### Gap between filled and empty levels and maximum atomic spin moment in point defects in crystals that contain oxygen

I calculated the gap between filled and empty levels and maximum atomic spin moment of 7 point defects in crystals that contain oxygen with LAK, using VASP, and the table lists the results. Before these calculations I relaxed the crystal structures with a different method, PBEsol.

```
crystal    crystal structure                                      defect  gap between filled and empty levels (eV)  max. spin moment of an atom (μB)
Mg4ZnO5                 C2/m                  As-doped, cell of 30 atoms                                       1.0                             0.370
MgZnCd2O4                R3m  Cd vacancy (site 2 of 2), cell of 31 atoms                                       0.0                             0.402
LaYNb2O8                  C2           Li interstitial, cell of 25 atoms                                       0.0                             0.435
AlRhO3              P6_3/mmc                                     16.7% N                                       0.0                             0.564
ZnCdW2O8                  P2            H interstitial, cell of 25 atoms                                       0.9                             0.786
Sr2PdO3                 Immm                  Fe-doped, cell of 30 atoms                                       0.3                             3.187
MnWO4                   P2/c                  Mo-doped, cell of 24 atoms                                       0.8                             4.410
```

The gap between filled and empty levels does not follow the maximum atomic spin moment in any clear way here.